## Calculated values: elastic constant C44, elastic constant C33, mean nearest-neighbour distance and Poisson's ratio of crystals of space group I-42d

For 14 crystals of space group I-42d, the table gives the elastic constant C44, elastic constant C33, mean nearest-neighbour distance and Poisson's ratio as calculated with r2SCAN in GPAW.

| crystal | C44 (GPa) | C33 (GPa) | mean nearest-neighbour distance (Å) | Poisson's ratio |
|---|---|---|---|---|
| NaAlTe2 | 13.9 | 21.11 | 2.746 | 0.3530 |
| GaAuTe2 | 28.5 | 69.95 | 2.672 | 0.3260 |
| CdSnP2 | 43.5 | 91.17 | 2.534 | 0.2909 |
| GaInAs2 | 48.0 | 97.57 | 2.509 | 0.2626 |
| ZnSnAs2 | 47.5 | 96.53 | 2.501 | 0.2572 |
| GaAlAs2 | 58.6 | 117.86 | 2.459 | 0.2473 |
| ZnGeAs2 | 57.8 | 111.43 | 2.444 | 0.2402 |
| Ga2SiSe | 46.8 | 103.89 | 2.435 | 0.2611 |
| CdGeP2 | 52.6 | 101.45 | 2.395 | 0.2774 |
| ZnSiAs2 | 64.1 | 121.16 | 2.388 | 0.2394 |
| AgGaS2 | 21.9 | 80.16 | 2.363 | 0.3753 |
| BeGeAs2 | 70.4 | 138.06 | 2.304 | 0.2015 |
| GaCuS2 | 52.6 | 119.65 | 2.302 | 0.3072 |
| ZnSiP2 | 78.0 | 149.25 | 2.284 | 0.2368 |

Among these crystals, NaAlTe2 has the largest mean nearest-neighbour distance, at 2.746 Å, and ZnSiP2 the smallest mean nearest-neighbour distance, at 2.284 Å. A higher elastic constant C33 mostly goes with a smaller mean nearest-neighbour distance.

GaAlAs2 runs against this tendency: its elastic constant C33 is higher than that of AgGaS2 (117.86 GPa vs. 80.16 GPa), but its mean nearest-neighbour distance is larger (2.459 Å vs. 2.363 Å). Going down the group in ZnSiAs2 2.388 Å, ZnGeAs2 2.444 Å, ZnSnAs2 2.501 Å, with only one element replaced, the mean nearest-neighbour distance increases throughout.